Calculated values of gap between filled and empty levels, distance to the site's neighbours and change in volume per atom for 8 point defects in crystals that contain oxygen follow. All runs used r2SCAN in VASP.

```
crystal    crystal structure                      defect  gap between filled and empty levels (eV)  mean distance to neighbours (Å)  change in volume (%)
WO3                   P4/ncc  Rh-doped, cell of 32 atoms                                     0.000                           1.8859                -1.069
TiO2                I4_1/amd                      10% Sb                                     0.000                           1.9718                 1.734
LuYTa2O8                  P2  Ti-doped, cell of 24 atoms                                     0.000                           2.0291                -1.180
Y2Si2O7               P2_1/c                      25% Zr                                     0.623                           2.2117                -1.522
ZrO2                  P2_1/c  Ag-doped, cell of 24 atoms                                     0.632                           2.2241                 0.854
In6WO12                  R-3                     8.33% N                                     1.359                           2.2550                 1.386
LiNbO2              P6_3/mmc  Se-doped, cell of 32 atoms                                     1.667                           2.3890                 6.324
La2TaNbO8                 P2  Lu-doped, cell of 24 atoms                                     3.974                           2.3981                -3.442
```

Crystals with a larger distance to the site's neighbours mostly have a larger gap between filled and empty levels. Se-doped LiNbO2 (2.3890 Å) and Lu-doped La2TaNbO8 (2.3981 Å) nearly match in distance to the site's neighbours. In gap between filled and empty levels they differ clearly, 1.667 eV against 3.974 eV.